The distance to the site's neighbours and change in volume per atom of point defects in crystals that contain oxygen

I ran MACE-MPA-0+D3(BJ) calculations in MACE for 12 point defects in crystals that contain oxygen, and the table collects the resulting distance to the site's neighbours and change in volume per atom.

```
crystal    crystal structure                                                              defect  mean distance to neighbours (Å)  change in volume (%)
K3NaCr2O8              P-3m1                                                            12.5% Br                             2.42                12.863
SrZrO3                  Pnma                                                             8.33% P                             2.46                 6.022
Li5NbO5                 C2/m                                          Pb-doped, cell of 33 atoms                             2.47                 3.026
AlAgO2                Pna2_1                                          Cd-doped, cell of 32 atoms                             2.16                 2.732
MgZn4CdO6               P3m1                                           S-doped, cell of 36 atoms                             2.30                 2.670
ZrHfO4                 P-4m2                                                            12.5% Bi                             2.29                 1.922
Sr6SiGeO2               Imm2                                                               25% N                             2.52                 1.834
MgO                   I4/mmm  P-doped, +0.8% biaxial strain in the (001) plane, cell of 54 atoms                             2.26                 1.642
SiO2                    Ima2                                                             6.25% N                             1.64                 0.642
Hf2N2O                  C2/m                                                             8.33% C                             2.19                 0.519
In2O3                   Ia-3                                          Sn-doped, cell of 40 atoms                             2.12                -0.602
SnO2                P4_2/mnm                                          Zn-doped, cell of 24 atoms                             2.07                -0.836
```

The change in volume per atom and the distance to the site's neighbours largely move in step: the larger the one, the larger the other, as a rule. The tendency does not hold for K3NaCr2O8 with 12.5% Br compared with Sr6SiGeO2 with 25% N. Although the change in volume per atom of K3NaCr2O8 with 12.5% Br is larger (12.863 % against 1.834 %), its distance to the site's neighbours, 2.42 Å, is smaller than the 2.52 Å of Sr6SiGeO2 with 25% N. If I sort the table by distance to the site's neighbours, Sr6SiGeO2 with 25% N comes out on top at 2.52 Å and SiO2 with 6.25% N at the bottom at 1.64 Å.